The table below gives the Young's modulus, Poisson's ratio, transverse speed of sound and mean nearest-neighbour distance of 11 crystals that contain niobium, calculated with MACE-MPA-0 in MACE.

| crystal | structure | Young's modulus (GPa) | Poisson's ratio | transverse speed of sound (km/s) | mean nearest-neighbour distance (Å) |
|---|---|---|---|---|---|
| K2NbVO6 | Fm-3m | 262 | 0.24 | 5.0 | 2.108 |
| TaNbAs4 | Cm | 202 | 0.27 | 3.0 | 2.620 |
| CaNbVO6 | P-1 | 116 | 0.27 | 3.5 | 1.872 |
| TiTaNbCo9 | P4mm | 266 | 0.30 | 3.2 | 2.560 |
| Lu2TaNbSi4O16 | P-4m2 | 244 | 0.30 | 3.9 | 1.727 |
| Y2TaNbO8 | P2 | 161 | 0.31 | 3.1 | 1.994 |
| KNb2BiO6 | Fm-3m | 168 | 0.32 | 3.1 | 2.209 |
| NbW3 | P4/mmm | 337 | 0.33 | 2.8 | 2.779 |
| TiTaNb2Re4 | P2_1/m | 304 | 0.33 | 2.8 | 2.695 |
| HfTaNbN3 | I4mm | 303 | 0.35 | 3.0 | 2.195 |
| TaNbSiC | Pmm2 | 130 | 0.36 | 2.3 | 2.368 |

The mean nearest-neighbour distance and the transverse speed of sound broadly move in opposite directions: entries whose mean nearest-neighbour distance is larger mostly have a transverse speed of sound that is lower. One departure from the trend involves TiTaNbCo9 and HfTaNbN3. The mean nearest-neighbour distance is 2.560 Å for TiTaNbCo9 and 2.195 Å for HfTaNbN3, whereas the transverse speed of sound is 3.2 km/s and 3.0 km/s respectively, so the transverse speed of sound of TiTaNbCo9 is higher despite its larger mean nearest-neighbour distance. Of the crystals listed, NbW3 has the largest mean nearest-neighbour distance, at 2.779 Å, and Lu2TaNbSi4O16 the smallest mean nearest-neighbour distance, at 1.727 Å.